For 19 crystals that contain rhenium the table gives volume per atom, formation energy and density. The numbers were calculated with r2SCAN+D3(BJ), run in the unnamed code. No calculation is needed for the mean atomic mass, since the formula fixes it.

| crystal | structure | mean atomic mass (u) | volume per atom (Å³) | formation energy (eV/atom) | density (g/cm³) |
|---|---|---|---|---|---|
| ReTeS | R3m | 115.29 | 20.60 | -0.0938 | 9.293 |
| ReSnS4 | P-6m2 | 72.19 | 20.18 | -0.3021 | 5.939 |
| Y2ReO5 | P4/n | 55.50 | 12.54 | -3.1252 | 7.347 |
| ReMoS4 | P-6m2 | 68.40 | 17.94 | -0.7370 | 6.331 |
| ReTe2 | Pnma | 147.14 | 25.24 | 0.0093 | 9.681 |
| TiReS4 | P-6m2 | 60.39 | 18.33 | -0.9487 | 5.470 |
| TiReW2S8 | Pmm2 | 71.52 | 17.88 | -0.9531 | 6.643 |
| TiReMo2S8 | Pmm2 | 56.87 | 17.81 | -0.9868 | 5.303 |
| Nb3ReSe8 | Cm | 91.39 | 21.48 | -0.8837 | 7.064 |
| ReW2MoS8 | P3m1 | 75.53 | 17.89 | -0.8670 | 7.009 |
| ReMoSeS3 | Pm | 76.22 | 18.31 | -0.6735 | 6.912 |
| ReWTe2S2 | P-6m2 | 114.89 | 21.60 | -0.2149 | 8.832 |
| ReSeS | P-6m2 | 99.08 | 19.14 | -0.2729 | 8.597 |
| ReMo3S8 | Imm2 | 60.88 | 17.83 | -0.9105 | 5.669 |
| Hf2ReWSe3S5 | Pm | 93.69 | 20.71 | -1.0449 | 7.511 |
| ReMo3Se2S6 | Cm | 68.70 | 18.47 | -0.8293 | 6.175 |
| TiReWMoS8 | Pmm2 | 64.20 | 17.81 | -0.9677 | 5.986 |
| ReWTe2Se2 | P3m1 | 130.53 | 23.00 | -0.1260 | 9.423 |
| Re2W2Se7S | Pm | 110.41 | 20.07 | -0.4325 | 9.137 |

As the formation energy goes up, the mean atomic mass mostly goes up with it. The trend fails for ReMoS4 and Hf2ReWSe3S5. ReMoS4 leads in formation energy, -0.7370 eV/atom to -1.0449 eV/atom, and yet its mean atomic mass of 68.40 u is lower than the 93.69 u of Hf2ReWSe3S5. The mean formation energy is -0.1064 eV/atom for the 4 crystals that contain tellurium and -0.9290 eV/atom for all the others.